Computed lattice parameter a, band gap and formation energy of crystals of space group R-3m

Calculations with MS2 in GPAW 26.7.0 yield the lattice parameter a, band gap and formation energy for 6 crystals of space group R-3m. These values make up the table.

```
crystal  a (Å)  band gap (eV)  formation energy (eV/atom)
CuPt     2.690           0.00                       -0.15
AgAu     2.889           0.00                       -0.05
TaW      3.029           0.00                        0.35
Pb2SeS   4.265           0.35                       -0.52
GaP      3.866           1.13                       -0.28
BP       3.206           1.28                       -0.42
```

Among these crystals, TaW reaches the highest formation energy. The crystal with the lowest formation energy is Pb2SeS. The formation energy mostly falls as the band gap rises. GaP and Pb2SeS form an exception. The band gap of GaP (1.13 eV) is larger than that of Pb2SeS (0.35 eV). Even so, the formation energy of GaP (-0.28 eV/atom) is higher than that of Pb2SeS (-0.52 eV/atom).